**Table of formation energy, volume per atom and density of states near the Fermi level for crystals that contain niobium**

I calculated the formation energy, volume per atom and density of states near the Fermi level of 10 crystals that contain niobium with LDA, using SIESTA 5.4.2, and put the results in the table below. The mean atomic mass isn't a calculated result. It follows directly from the formula.

```
crystal,structure,formation energy (eV/atom),volume per atom (Å³),mean atomic mass (u),DOS within 0.2 eV of the Fermi level (states/eV per atom)
Sr2NbSnO6,P4/mmm,-3.01,13.1,48.29,0.31
NbWO5,I4mm,-2.54,18.0,50.96,0.26
NbWS4,Cm,-1.23,17.3,67.50,0.46
HfTa2NbC4,Cm,-0.83,11.1,85.17,0.29
Ta3NbC4,C2/m,-0.72,10.8,85.47,0.33
TaNbC2,C2/m,-0.71,10.9,74.47,0.34
NbIr,P4/mmm,-0.55,15.3,142.56,0.77
TiNbAl4,Amm2,-0.41,15.3,41.45,0.41
Ti2NbMoC4,Cmm2,-0.20,10.5,41.58,0.78
NbSi4Ge4C,R3m,0.35,18.9,50.78,0.41
```

Of all the entries, Ti2NbMoC4 comes out with the highest density of states near the Fermi level (0.78 states/eV per atom), while the lowest density of states near the Fermi level belongs to NbWO5 (0.26 states/eV per atom). The density of states near the Fermi level and the formation energy follow each other fairly well: a higher density of states near the Fermi level mostly means a higher formation energy, with some exceptions.

It doesn't hold for every pair. For NbWS4 I get a density of states near the Fermi level of 0.46 states/eV per atom and a formation energy of -1.23 eV/atom, for TaNbC2 a density of states near the Fermi level of 0.34 states/eV per atom and a formation energy of -0.71 eV/atom, so NbWS4 has the higher density of states near the Fermi level but its formation energy is lower. I get a mean density of states near the Fermi level of 0.32 states/eV per atom for the 3 crystals that contain tantalum and 0.49 states/eV per atom for all others.